### Results for crystals of two elements: density of states near the Fermi level, degree of spin polarisation near the Fermi level, Fermi velocity and maximum atomic spin moment

For 9 crystals of two elements, the following table gives the density of states near the Fermi level, degree of spin polarisation near the Fermi level, Fermi velocity and maximum atomic spin moment as calculated with LDA in CP2K. We use crystal structures that were relaxed beforehand with PBE.

| crystal | structure | DOS within 0.2 eV of the Fermi level (states/eV per atom) | degree of spin polarisation (%) | mean Fermi velocity (×10⁵ m/s) | max. spin moment of an atom (μB) |
|---|---|---|---|---|---|
| MnO | rock salt | 0.42 | 46.25 | 3.373 | 4.6 |
| Fe3Co | Fm-3m | 0.47 | 26.99 | 4.801 | 2.7 |
| CrAs | NiAs type | 0.60 | 33.80 | 4.372 | 2.8 |
| CrH2 | fluorite | 0.61 | 25.57 | 3.170 | 1.0 |
| FeO | rock salt | 0.67 | 99.33 | 3.089 | 3.7 |
| CrSe | wurtzite | 0.72 | 100.00 | 2.991 | 4.1 |
| FeSi | P6_3/mmc | 1.00 | 53.89 | 2.754 | 1.8 |
| FeCo | R-3m | 1.11 | 70.90 | 2.912 | 2.6 |
| Fe2Ni | P-3m1 | 1.26 | 75.01 | 2.615 | 2.7 |

- Where the Fermi velocity is higher, the density of states near the Fermi level is mostly lower.
- Compared with MnO, Fe3Co has a higher Fermi velocity, 4.801 ×10⁵ m/s against 3.373 ×10⁵ m/s, but a density of states near the Fermi level that is higher, 0.47 states/eV per atom against 0.42 states/eV per atom.
- The density of states near the Fermi level ranges from 0.42 states/eV per atom for MnO to 1.26 states/eV per atom for Fe2Ni.